For 9 crystals of space group Imm2 I give here the density, formation energy and mean nearest-neighbour distance. The values come from my own calculations with r2SCAN, run in VASP.

```
crystal     density (g/cm³)  formation energy (eV/atom)  mean nearest-neighbour distance (Å)
Al2GaBi2P               5.7                       −0.15                                2.502
W5MoN6                 14.7                       −0.23                                2.150
In5Sb3P2                5.3                       −0.26                                2.649
Ga2InSb2As              5.5                       −0.29                                2.559
Al2GaSb2P               4.2                       −0.33                                2.475
Al2GaAs2P               3.8                       −0.60                                2.398
Cd3Cu4O7                7.2                       −0.87                                2.013
Sr2CdWO6                6.7                       −2.58                                2.112
NaLaTi2O6               5.1                       −3.37                                2.044
```

No crystal here exceeds the formation energy of Al2GaBi2P, which is −0.15 eV/atom, and none falls below that of NaLaTi2O6, which is −3.37 eV/atom. A larger mean nearest-neighbour distance mostly goes with a higher formation energy in this table.

In5Sb3P2 has a larger mean nearest-neighbour distance than Al2GaBi2P (2.649 Å against 2.502 Å), yet its formation energy is lower: −0.26 eV/atom against −0.15 eV/atom. In the series Al2GaAs2P −0.60 eV/atom, Al2GaSb2P −0.33 eV/atom, Al2GaBi2P −0.15 eV/atom a single element is replaced by the next one down its group each time, and each replacement raises the formation energy. Averaged over the 3 crystals that contain oxygen, the formation energy comes to −2.27 eV/atom, against −0.31 eV/atom for the rest.